## Calculated defect formation energy, outward shift of the neighbours and maximum shift of a host atom of point defects in crystals that contain nitrogen

Listed below are the defect formation energy, outward shift of the neighbours and maximum shift of a host atom of 14 point defects in crystals that contain nitrogen. All values were calculated with SevenNet-l3i5 in SevenNet 0.13.0.

| crystal | crystal structure | defect | defect formation energy (eV) | mean outward shift of neighbours (Å) | max. shift of a host atom (Å) |
|---|---|---|---|---|---|
| GaAlN2 | P3m1 | Al-on-Ga antisite, +0.5% biaxial strain in the (0001) plane, cell of 36 atoms | -1.901 | -0.052 | 0.1 |
| NbMoN2 | P-6m2 | Mo-on-Nb antisite, cell of 36 atoms | 0.766 | -0.061 | 0.2 |
| SiGe5N8 | I-4 | Si-on-Ge antisite (site 1 of 2), cell of 28 atoms | -2.248 | -0.092 | 0.1 |
| Sc5Al3N8 | P-6m2 | N vacancy (site 4 of 5), cell of 47 atoms | 2.894 | 0.079 | 0.2 |
| TiNbN2 | I4_1/amd | Nb-on-Ti antisite, cell of 32 atoms | 1.786 | 0.059 | 0.1 |
| Zr3SiGe2N8 | Imm2 | N vacancy (next to 1 Ge and 3 Zr), cell of 27 atoms | 2.162 | 0.014 | 0.7 |
| AlGa2N3 | P6_3mc | Ga vacancy (site 2 of 2), cell of 35 atoms | 7.088 | 0.216 | 0.2 |
| MgSnN2 | R3m | Mg-on-Sn antisite, cell of 28 atoms | 0.709 | 0.013 | 0.1 |
| Ga2AsN | P3m1 | As vacancy, cell of 35 atoms | 0.318 | -0.393 | 0.5 |
| Zr2Ti2CN3 | R3m | Zr-on-Ti antisite (next to 3 C and 3 N), cell of 32 atoms | 0.217 | 0.058 | 0.1 |
| Y3AlN4 | P-43m | Al vacancy, cell of 31 atoms | 5.215 | 1.187 | 1.2 |
| ZrHfCN | P4/mmm | C vacancy, cell of 31 atoms | 1.370 | 0.037 | 0.1 |
| Sc3Al2N5 | C2/m | Al-on-Sc antisite (site 1 of 2), cell of 30 atoms | 1.645 | -0.081 | 0.2 |
| Zr2HfN3 | I4/mmm | Hf-on-Zr antisite, cell of 30 atoms | -0.175 | -0.056 | 0.1 |

The defect formation energy is highest for the Ga vacancy in AlGa2N3 (7.088 eV) and lowest for the Si-on-Ge antisite in SiGe5N8 (-2.248 eV). A higher defect formation energy mostly goes with a larger outward shift of the neighbours. One exception is the Al-on-Sc antisite in Sc3Al2N5, whose defect formation energy (1.645 eV) is higher than that of the Zr-on-Ti antisite in Zr2Ti2CN3 (0.217 eV) while its outward shift of the neighbours (-0.081 Å) is smaller than that of the Zr-on-Ti antisite in Zr2Ti2CN3 (0.058 Å). For the 5 crystals that contain aluminium, the mean defect formation energy is 2.988 eV, compared with 0.545 eV for the rest. The defects are neutral, and their energies refer to atoms exchanged with the pure elements.